**Formation energy and net spin moment per atom computed for crystals that contain cobalt**

15 crystals that contain cobalt were calculated with PBEsol in GPAW. The table gives their formation energy and net spin moment per atom. The mean atomic mass is not a calculated result. It follows from the formula.

```
crystal      structure  mean atomic mass (u)  formation energy (eV/atom)  net moment per atom (μB)
CaLi9Co2        P6/mmm                 18.37                       0.275                     0.235
VCo2Si         Heusler                 49.22                      −0.475                     0.670
Fe3Co             R-3m                 56.62                      −0.004                     2.233
Fe2CoNi        Heusler                 57.33                       0.050                     1.967
MnCo2Ni         P4/mmm                 57.87                       0.023                     0.884
Co3Ni3Cu2         P4mm                 60.00                       0.093                     0.817
Co2NiCu2          Imm2                 60.73                       0.127                     0.768
TiCoBi2O6        Fm-3m                 62.08                      −1.551                     0.052
CoNi2Ru3Si3      I-4m2                 62.64                       0.012                     0.196
Co6Pd            P-3m1                 65.72                       0.060                     1.430
CoCuAg2           P2/m                 84.55                       0.332                     0.382
CoRh2         fluorite                 88.25                       0.516                     1.045
CoNiCuPt          Pmmm                 94.06                       0.021                     0.696
FeCoPtRh          Pmmm                103.19                      −0.067                     1.310
Co3NiIr2          C2/m                103.32                       0.048                     0.902
```

Of all entries, Fe3Co reaches the largest net spin moment per atom (2.233 μB), while TiCoBi2O6 has the smallest (0.052 μB). No clear relation between formation energy and net spin moment per atom appears in this table. The 3 crystals that contain iron have a mean net spin moment per atom of 1.837 μB, the others one of 0.673 μB.